Films that contain copper: surface energy and mean nearest-neighbour distance

The table below lists the surface energy and mean nearest-neighbour distance of 7 films that contain copper, calculated with PET-MAD-S 1.6 in UPET.

```
crystal        crystal structure    film  surface energy (J/m²)  mean nearest-neighbour distance (Å)
CuAu3(111)            Cu3Au type   4.6 Å                    0.9                                 2.72
CuAu2Pt3(100)               C2/m  12.9 Å                    1.6                                 2.67
Al3Cu(010)                  C2/m   8.3 Å                    1.2                                 2.60
CuI(110)             zinc blende  12.6 Å                    0.2                                 2.55
Al4CuPt(110)                Cmme   4.4 Å                    1.3                                 2.54
Al3Cu2(101)               I4/mmm   5.4 Å                    1.3                                 2.50
Cu2GeSe3(010)               Imm2  17.5 Å                    0.3                                 2.36
```

In this table, mean nearest-neighbour distance and surface energy show no clear relation. CuAu2Pt3(100) has the highest surface energy, 1.6 J/m², and CuI(110) the lowest, 0.2 J/m². Take the 3 crystals that contain aluminium. Their mean surface energy is 1.3 J/m², against 0.8 J/m² for the others.